Crystals of space group P-31m: density and formation energy

In the following table I have gathered the density and formation energy of 9 crystals of space group P-31m, which were obtained from PBEsol calculations carried out in the unnamed plane-wave code. The mean atomic mass in the table is not a result of the calculations, since it follows directly from the chemical formula.

| crystal | density (g/cm³) | formation energy (eV/atom) | mean atomic mass (u) |
|---|---|---|---|
| Ti6NO2 | 5.189 | -1.7760 | 37.0 |
| BaRu2O6 | 5.531 | -1.5241 | 48.4 |
| MgZnTe2 | 5.869 | -0.4640 | 86.2 |
| MgZn5Te6 | 6.607 | -0.2399 | 93.1 |
| Cr2N | 6.994 | -0.5365 | 39.3 |
| SrTa2O6 | 7.056 | -3.0583 | 60.6 |
| Mo2N | 9.523 | -0.4210 | 68.6 |
| W2N | 17.455 | -0.1778 | 127.2 |
| Mn2Ir7 | 19.986 | -0.0808 | 161.7 |

The formation energy and the mean atomic mass appear to be linked, since a higher formation energy generally comes with a higher mean atomic mass in this set. Not all crystals fit this pattern, as the case of Cr2N and SrTa2O6 shows: the formation energy of Cr2N is higher (-0.5365 eV/atom against -3.0583 eV/atom), while its mean atomic mass is lower (39.3 u against 60.6 u).